## Table of band gap, electron affinity and ionisation energy for films with (11-20) faces

Calculations with PBEsol, carried out in GPAW, gave the band gap, electron affinity and ionisation energy of 17 films with (11-20) faces shown in the table. Before the properties were calculated, each structure had been relaxed at the PBE level.

```
crystal          crystal structure                     film  band gap (eV)  electron affinity (eV)  ionisation energy (eV)
VTlC2(11-20)                   R3m                    7.0 Å            0.2                     3.6                     3.9
GeSn2C(11-20)                  R3m                    6.0 Å            0.2                     4.2                     4.3
AlBPN(11-20)                  P3m1                    9.5 Å            1.6                     3.5                     5.0
SnPbTeSe(11-20)                R3m                    4.5 Å            1.2                     3.5                     4.7
AlB2P3(11-20)                 P3m1                    8.5 Å            0.4                     4.8                     5.2
InN(11-20)                wurtzite                    3.6 Å            1.1                     4.5                     5.5
AlInSbAs(11-20)                R3m                    6.6 Å            0.3                     4.7                     5.0
AlGaSbP(11-20)                 R3m                    6.2 Å            0.1                     4.9                     5.1
AlN(11-20)                       –  11 Å, Al at the surface            2.9                     2.9                     5.8
SiC(11-20)                wurtzite          9.3 Å, H-capped            2.7                     2.4                     5.1
MgBeO2(11-20)                 P3m1                    4.5 Å            3.3                     2.3                     5.5
BN(11-20)                 wurtzite                    6.4 Å            3.6                     2.9                     6.4
In2SbP(11-20)                  R3m                    8.9 Å            0.8                     4.1                     4.9
BP(11-20)                 wurtzite                    8.0 Å            1.0                     4.6                     5.7
GaBSb2(11-20)                  R3m                    8.1 Å            0.4                     4.2                     4.6
SrPbTe2(11-20)                R-3m                    7.1 Å            0.5                     3.5                     4.0
GaInAs2(11-20)                 R3m                    6.3 Å            0.4                     4.6                     5.0
```

In most cases, a larger electron affinity was accompanied by a smaller band gap. Compared with VTlC2(11-20), BP(11-20) had a larger electron affinity (4.6 eV against 3.6 eV) but a larger band gap (1.0 eV against 0.2 eV), contrary to the trend. The 4 crystals that contain nitrogen had a mean band gap of 2.3 eV, compared with 0.9 eV for the remainder.